The table lists the surface energy, electron affinity, ionisation energy and mean nearest-neighbour distance of 16 films that contain oxygen, all calculated with PBE in VASP 6.6.1.

```
crystal         crystal structure    film  surface energy (J/m²)  electron affinity (eV)  ionisation energy (eV)  mean nearest-neighbour distance (Å)
TiGe2O6(001)                   C2   5.9 Å                  1.427                    5.00                     7.8                               1.7146
Sc2TiSiO7(010)                 Cm  13.2 Å                  1.159                    2.56                     6.3                               1.7879
SiGeO4(010)                  Cmmm   9.3 Å                  0.993                    5.64                     7.5                               1.8143
NiAs2O6(11-20)              P-31m   9.7 Å                  1.000                    6.01                     6.9                               1.8324
AlGaO3(100)                  C2/m   5.9 Å                  0.584                    3.88                     6.8                               1.8550
HfTiO4(100)                  Pmma   3.9 Å                  0.656                    4.39                     7.1                               1.9102
ZnO(100)                 P4_2/mnm   8.4 Å                  0.559                    4.52                     5.6                               1.9177
Zn2SnO4(010)                 Pbam  14.6 Å                  0.417                    4.99                     6.2                               1.9669
HfWO4(100)                   P2_1   5.0 Å                  0.834                    4.45                     4.8                               1.9857
NaSbO3(10-11)                 R-3   4.5 Å                  0.776                    4.05                     6.4                               2.0053
BiSbO4(010)                  Cmmm   7.4 Å                  0.219                    4.52                     6.1                               2.0630
Mg3ZnO4(110)               P4/mmm   6.4 Å                  0.802                    2.60                     4.8                               2.1152
Sr2PdO3(100)                 Immm   3.6 Å                  0.761                    1.26                     1.7                               2.1503
Mg2SO(110)                 P4/mmm  14.6 Å                 −0.066                    2.67                     5.8                               2.2081
LaLuO3(001)                P2_1/m  13.3 Å                  1.568                    1.34                     4.0                               2.2394
LaOF(110)            half-Heusler   8.2 Å                  0.625                    1.11                     4.9                               2.3567
```

The ionisation energy and the mean nearest-neighbour distance mostly move in opposite directions in this table. One exception involves HfTiO4(100) and Sc2TiSiO7(010). Although HfTiO4(100) has the higher ionisation energy, with 7.1 eV against 6.3 eV, its mean nearest-neighbour distance of 1.9102 Å is larger than that of Sc2TiSiO7(010), 1.7879 Å. Another pair runs against the tendency. Although Mg2SO(110) shows the higher ionisation energy (5.8 eV, compared with 4.8 eV for HfWO4(100)), its mean nearest-neighbour distance of 2.2081 Å is larger than that of HfWO4(100) (1.9857 Å). Of the crystals in the table, 3 contain titanium. Their mean ionisation energy is 7.1 eV, against 5.5 eV for the remainder.